For 8 sheets that contain sulfur we calculated the effective hole mass and mean nearest-neighbour distance with PBEsol, using VASP 6.6.1, and the results are collected in the table below.

```
crystal	hole mass (mₑ)	mean nearest-neighbour distance (Å)
GaSnSbS4	0.292	2.628
Hf2SnS6	0.396	2.508
Ge2Sn2Se3S5	0.348	2.483
Mo2Se3S	0.638	2.453
PtSeS	0.836	2.426
W2Mo2Se3S5	0.531	2.423
YTa2BiS4O4	0.397	2.198
Sn3SO6	1.033	1.856
```

- Across the table, the effective hole mass ranges from 0.292 mₑ for GaSnSbS4 to 1.033 mₑ for Sn3SO6.
- There is a general tendency for the mean nearest-neighbour distance to be smaller where the effective hole mass is larger.
- Mo2Se3S and YTa2BiS4O4 run against this tendency. Although the effective hole mass of Mo2Se3S is larger, 0.638 mₑ as against 0.397 mₑ, its mean nearest-neighbour distance (2.453 Å) is larger than that of YTa2BiS4O4 (2.198 Å).